**Table of density and mean nearest-neighbour distance for crystals that contain antimony**

The table below lists the density and mean nearest-neighbour distance of 9 crystals that contain antimony, which we calculate with PBE+D3(BJ) in VASP. The mean atomic mass needs no calculation, since the formula fixes it.

| crystal | structure | density (g/cm³) | mean atomic mass (u) | mean nearest-neighbour distance (Å) |
|---|---|---|---|---|
| Al4Sb3As | P-43m | 4.14 | 68.52 | 2.5618 |
| CuSbPI | P3m1 | 6.13 | 85.80 | 2.6517 |
| InSb3Se6 | R3m | 6.11 | 95.39 | 2.8028 |
| Ga2Sb2Te3Se3 | Cm | 6.37 | 100.27 | 2.7924 |
| SbAsTe2Se | C2/m | 6.35 | 106.17 | 2.8312 |
| Sb4Te5Se | P-1 | 6.50 | 120.40 | 3.0022 |
| Bi4Sb4Te6Se3S3 | Pm | 6.92 | 121.08 | 2.9352 |
| WSbBr | P-6m2 | 9.95 | 128.50 | 2.7372 |
| Bi3SbTe5Se | Pm | 7.55 | 146.57 | 3.0120 |

Crystals with a higher density mostly have a higher mean atomic mass as well. One departure is seen for CuSbPI, whose density of 6.13 g/cm³ is higher than the 6.11 g/cm³ of InSb3Se6, while its mean atomic mass of 85.80 u is lower than the 95.39 u of InSb3Se6.

The density follows from two numbers: the mean atomic mass and the volume per atom. Dividing the first, in u, by the second, in Å³, and multiplying by 1.6605 yields g/cm³. Of all crystals in the table, WSbBr has the highest density (9.95 g/cm³) and Al4Sb3As the lowest (4.14 g/cm³).